Crystals that contain oxygen: mean nearest-neighbour distance and effective electron mass

10 crystals that contain oxygen with their mean nearest-neighbour distance and effective electron mass, calculated with PBE in VASP 6.6.1.

| crystal | structure | mean nearest-neighbour distance (Å) | electron mass (mₑ) |
|---|---|---|---|
| Hf2AgSbO6 | R3 | 2.05 | 1.20 |
| Sc2SnPbO6 | R3 | 2.12 | 0.81 |
| Na2HgO2 | I4/mmm | 2.15 | 0.55 |
| SnSiO4 | P-6m2 | 1.70 | 0.53 |
| RbHg2BO3F2 | R32 | 1.93 | 0.50 |
| Ta2O5 | Pmmn | 1.92 | 0.47 |
| Sr2HfSnO6 | P4/mcc | 2.19 | 0.44 |
| MgHfO3 | P4/mbm | 2.11 | 0.32 |
| HfSn3O8 | C2/m | 2.09 | 0.26 |
| Zn2GaInO5 | P6_3/mmc | 2.00 | 0.18 |

Sr2HfSnO6 has the largest mean nearest-neighbour distance (2.19 Å), and SnSiO4 has the smallest mean nearest-neighbour distance (1.70 Å). Here, knowing mean nearest-neighbour distance says little about effective electron mass. The mean nearest-neighbour distance of Sc2SnPbO6 (2.12 Å) is close to that of MgHfO3 (2.11 Å), while their effective electron mass differs clearly, 0.81 mₑ against 0.32 mₑ.

Some of these crystals exist only on paper, and calculations of this kind cannot tell whether they can be made.